## Table of band gap, electron affinity and surface energy: films that contain phosphorus

This table collects 17 films that contain phosphorus. Their band gap, electron affinity and surface energy were calculated with VASP at the PBEsol level.

```
crystal             crystal structure    film  band gap (eV)  electron affinity (eV)  surface energy (J/m²)
GaAlP2(110)                     I-42d   5.8 Å          0.392                     5.2                  0.995
In5As2P3(100)                   I-4m2   6.3 Å          0.411                     4.6                  0.664
BP(10-10)                    wurtzite  11.0 Å          0.451                     4.5                  1.667
Ga2InAsP2(010)                   Imm2  12.0 Å          0.556                     4.5                  0.831
AlGa4InAs2P4(010)                  Cm  11.9 Å          0.765                     4.4                  0.822
Al2AsP(11-20)                     R3m  17.7 Å          0.899                     4.6                  0.884
CaCuP(11-20)                 P6_3/mmc   4.0 Å          0.948                     2.9                  1.197
AlGa2P3(100)                     Imm2   7.7 Å          1.179                     4.3                  0.908
Al2In3As2P3(11-20)                R3m   8.2 Å          1.243                     4.1                  0.632
GaInP2(11-20)                     R3m   8.0 Å          1.253                     4.1                  0.691
Al3GaInP5(11-20)                  R3m   7.8 Å          1.254                     4.3                  0.847
AlInAsP(010)                       Cc   8.2 Å          1.273                     4.1                  0.727
GaIn2P3(100)                    I-4m2   4.0 Å          1.470                     3.9                  0.595
In2AsP(11-20)                    P3m1   4.2 Å          1.825                     3.6                  0.472
Al3As2P(100)                    I-4m2   4.0 Å          1.888                     3.8                  0.710
Al4SbP3(11-20)                    R3m   4.0 Å          1.909                     3.8                  0.644
LiZnPS4(100)                      I-4  11.4 Å          2.568                     3.7                  0.312
```

Among the crystals in the table, GaAlP2(110) has the largest electron affinity at 5.2 eV, and CaCuP(11-20) has the smallest at 2.9 eV. As a rule of thumb for this set, the larger the electron affinity, the smaller the band gap, with some exceptions. One exception is AlInAsP(010). Its electron affinity is larger than that of CaCuP(11-20) (4.1 eV against 2.9 eV), yet its band gap is larger (1.273 eV against 0.948 eV).